**Table of mean nearest-neighbour distances for a set of crystals of space group P-3m1**

Calculations with PBEsol in Quantum ESPRESSO have now been completed for 14 crystals of space group P-3m1, and the table presents the resulting mean nearest-neighbour distances. The mean atomic mass is given by the composition and is therefore independent of the calculations reported here.

```json
[
  {"crystal": "SrPb2F6", "mean atomic mass (u)": 68, "mean nearest-neighbour distance (Å)": 2.5149},
  {"crystal": "Ba2SrNb3O9", "mean atomic mass (u)": 52, "mean nearest-neighbour distance (Å)": 2.1947},
  {"crystal": "HgPt2S3", "mean atomic mass (u)": 114, "mean nearest-neighbour distance (Å)": 2.4207},
  {"crystal": "SnPb2Se3", "mean atomic mass (u)": 128, "mean nearest-neighbour distance (Å)": 3.0128},
  {"crystal": "ZnCd5O6", "mean atomic mass (u)": 60, "mean nearest-neighbour distance (Å)": 2.3028},
  {"crystal": "Nb4CN3", "mean atomic mass (u)": 53, "mean nearest-neighbour distance (Å)": 2.1826},
  {"crystal": "HgPt2Te3", "mean atomic mass (u)": 162, "mean nearest-neighbour distance (Å)": 2.6723},
  {"crystal": "La2ScTl9", "mean atomic mass (u)": 180, "mean nearest-neighbour distance (Å)": 3.2727},
  {"crystal": "Ba3CaRu2O9", "mean atomic mass (u)": 53, "mean nearest-neighbour distance (Å)": 2.1359},
  {"crystal": "HfTi2C2N", "mean atomic mass (u)": 52, "mean nearest-neighbour distance (Å)": 2.1654},
  {"crystal": "HfMoN2", "mean atomic mass (u)": 76, "mean nearest-neighbour distance (Å)": 2.2055},
  {"crystal": "Al7InAs8", "mean atomic mass (u)": 56, "mean nearest-neighbour distance (Å)": 2.6172},
  {"crystal": "ZnCd2O3", "mean atomic mass (u)": 56, "mean nearest-neighbour distance (Å)": 2.2523},
  {"crystal": "ZrHfTaN3", "mean atomic mass (u)": 82, "mean nearest-neighbour distance (Å)": 2.2196}
]
```

The values of mean nearest-neighbour distance are bounded by those of La2ScTl9 and Ba3CaRu2O9, at 3.2727 Å and 2.1359 Å respectively. A higher mean atomic mass is, for the most part, accompanied by a larger mean nearest-neighbour distance. The comparison of ZrHfTaN3 with Al7InAs8 runs against this tendency. Although the mean atomic mass of ZrHfTaN3 is higher, at 82 u compared with 56 u, its mean nearest-neighbour distance of 2.2196 Å is smaller than the 2.6172 Å of Al7InAs8.